# Results for point defects in crystals that contain oxygen: maximum atomic spin moment and maximum gap near the Fermi level

Here are 14 point defects in crystals that contain oxygen with their maximum atomic spin moment and maximum gap near the Fermi level, calculated with HSEsol using VASP 6.6.1. For the geometries, I used structures relaxed with r2SCAN.

```
crystal    crystal structure                               defect  max. spin moment of an atom (μB)  max. gap near the Fermi level (eV)
RbMgBO3             P6_3/mmc         Rb vacancy, cell of 35 atoms                              0.10                                 5.4
ZnCO3                   R-3c         Zn vacancy, cell of 39 atoms                              0.13                                 5.3
ZrTiO4                  P2/c            Y-doped, cell of 24 atoms                              0.13                                 4.1
ThTi2O6                 C2/c     H interstitial, cell of 37 atoms                              0.42                                 3.4
ZrO2                P4_2/nmc           Nb-doped, cell of 24 atoms                              0.84                                 3.3
ScInO3                   R-3         In vacancy, cell of 39 atoms                              0.65                                 2.7
MgScGaO4                Imma         Ga vacancy, cell of 27 atoms                              0.44                                 2.7
Zr2HfTiO8              I-42m            H-doped, cell of 24 atoms                              0.86                                 2.6
SiO2                  P3_221                             16.7% Au                              0.29                                 2.6
RbHf2GaO6             P4/mmm  Ga-on-Hf antisite, cell of 30 atoms                              0.36                                 2.3
LiIO3                   P6_3           Co-doped, cell of 30 atoms                              1.93                                 2.3
MnWO4                   P2/c          W vacancy, cell of 23 atoms                              3.84                                 1.7
BaHf2PbO6               Pmm2                              16.7% N                              0.58                                 1.1
Ta2O5                   Pmmn                               25% Al                              0.86                                 1.0
```

Crystals with a larger maximum gap near the Fermi level mostly have a smaller maximum atomic spin moment, though not in every case. Nb-doped ZrO2 and the Ga-on-Hf antisite in RbHf2GaO6 go the other way. The maximum gap near the Fermi level is 3.3 eV for Nb-doped ZrO2 and 2.3 eV for the Ga-on-Hf antisite in RbHf2GaO6, so larger for Nb-doped ZrO2, but the maximum atomic spin moment of Nb-doped ZrO2 is larger, 0.84 μB against 0.36 μB. Of all the crystals here, the Rb vacancy in RbMgBO3 has the largest maximum gap near the Fermi level (5.4 eV) and Ta2O5 with 25% Al the smallest (1.0 eV).